**Volume per atom and maximum atomic spin moment for crystals that contain oxygen**

Calculated values of volume per atom and maximum atomic spin moment for 12 crystals that contain oxygen follow. Method: PBE+U. Program: VASP 6.6.1.

```
crystal,structure,volume per atom (Å³),max. spin moment of an atom (μB)
Na2Li2VO4,Cmcm,12.76,0.96
NiSnO3,R-3,11.54,1.79
V2TeO6,P4_2/mnm,11.23,1.83
MgMn2Ni2O8,Cmce,10.90,1.86
NaV11O17,Cm,13.34,1.91
Ba4CrAuO6,Cmcm,19.32,2.88
Sc2Cr4O9,Pbam,11.79,2.94
Ca3FeGe2O8,C2/c,13.20,3.74
Li2Mn3AsO8,C2/m,10.81,3.87
RbFe4O5F,C2/m,12.58,4.15
Li5Fe2Ni5O12,C2,8.93,4.23
Ba2GdWO6,I4/mmm,15.82,6.84
```

The maximum atomic spin moment shows no clear dependence on the volume per atom in these data. Similar volume per atom does not imply similar maximum atomic spin moment: Na2Li2VO4 and RbFe4O5F have 12.76 Å³ and 12.58 Å³ but 0.96 μB and 4.15 μB. The volume per atom ranges from 8.93 Å³ for Li5Fe2Ni5O12 to 19.32 Å³ for Ba4CrAuO6.